Calculated formation energies of crystals that contain zirconium

Calculations with r2SCAN in the unnamed plane-wave code were carried out for 8 crystals that contain zirconium. The table gives the resulting formation energies. The mean atomic mass listed in the table is not a result of the calculations but follows directly from the chemical formula.

<table>
<tr><th>crystal</th><th>formation energy (eV/atom)</th><th>mean atomic mass (u)</th></tr>
<tr><td>ScZrHg6 (P-6m2)</td><td>−0.20</td><td>167.5</td></tr>
<tr><td>ZrSn2 (Cmcm)</td><td>−0.42</td><td>109.5</td></tr>
<tr><td>Zr2Ti2Al3Ga (P2/m)</td><td>−0.45</td><td>53.6</td></tr>
<tr><td>Zr3Si (P4_2/n)</td><td>−0.61</td><td>75.4</td></tr>
<tr><td>Zr3Al3C5 (P6_3/mmc)</td><td>−0.74</td><td>37.7</td></tr>
<tr><td>Zr2AsN (P4/mmm)</td><td>−1.03</td><td>67.8</td></tr>
<tr><td>Zr3HfN4 (Pm-3m)</td><td>−1.93</td><td>63.5</td></tr>
<tr><td>Zr3VO8 (Pm-3m)</td><td>−3.27</td><td>37.7</td></tr>
</table>

No crystal in the table exceeds the formation energy of ScZrHg6, which is −0.20 eV/atom, and none falls below that of Zr3VO8, which is −3.27 eV/atom. In general, the formation energy is higher where the mean atomic mass is higher, with some exceptions.

Not every pair follows the trend, however. Zr2AsN has a higher mean atomic mass than Zr2Ti2Al3Ga, with 67.8 u compared with 53.6 u, but its formation energy of −1.03 eV/atom is lower than the −0.45 eV/atom of Zr2Ti2Al3Ga. The tendency likewise fails for Zr3HfN4 relative to Zr3Al3C5. With values of 63.5 u and 37.7 u, the mean atomic mass of Zr3HfN4 is higher, whereas its formation energy (−1.93 eV/atom) is lower than that of Zr3Al3C5 (−0.74 eV/atom).